## Calculated formation energy and lattice parameter a of crystals of space group I4_1/a

Values of formation energy and lattice parameter a are given for 7 crystals of space group I4_1/a. All were calculated with PBEsol in ABINIT 10.8.3.

```
crystal,formation energy (eV/atom),a (Å)
WPbO4,-1.95,5.46
CaMoO4,-2.60,5.20
YNbO4,-3.25,5.17
YTaO4,-3.35,5.17
LiLuF4,-3.77,5.11
YVO4,-3.09,5.00
Li4HN,-0.44,4.81
```

Li4HN has the smallest lattice parameter a in the table, at 4.81 Å. The largest lattice parameter a, 5.46 Å, is found for WPbO4. In this set, the lattice parameter a shows no clear dependence on the formation energy.